Below are 8 crystals that contain cobalt. We calculated their maximum zone-centre phonon frequency without LO shift and mean nearest-neighbour distance with optB88-vdW, using SIESTA.

```
crystal                max. phonon at Γ, no LO shift (cm⁻¹)  mean nearest-neighbour distance (Å)
CoCuAgSn (Pmmm)                                      208.37                                 2.68
TiCo (CsCl type)                                     206.18                                 2.57
GaCo (CsCl type)                                     193.82                                 2.50
Ti2Co (antifluorite)                                 266.99                                 2.50
AlCo (CsCl type)                                     324.04                                 2.48
CoMoSi (half-Heusler)                                314.82                                 2.41
V2Co (antifluorite)                                  256.43                                 2.40
Co2NiSi6 (I4/mmm)                                    388.60                                 2.33
```

As a rule, a larger mean nearest-neighbour distance comes with a lower maximum zone-centre phonon frequency without LO shift. There may be exceptions. The trend is not strict. For CoCuAgSn the mean nearest-neighbour distance is 2.68 Å, for GaCo it is 2.50 Å. So CoCuAgSn has the larger mean nearest-neighbour distance. But the maximum zone-centre phonon frequency without LO shift of CoCuAgSn (208.37 cm⁻¹) is higher than that of GaCo (193.82 cm⁻¹). There is a further exception. AlCo has a larger mean nearest-neighbour distance than V2Co, 2.48 Å against 2.40 Å. Its maximum zone-centre phonon frequency without LO shift, however, is higher. The values are 324.04 cm⁻¹ for AlCo and 256.43 cm⁻¹ for V2Co. Of all crystals in the table, CoCuAgSn has the largest mean nearest-neighbour distance (2.68 Å). Co2NiSi6 has the smallest mean nearest-neighbour distance (2.33 Å).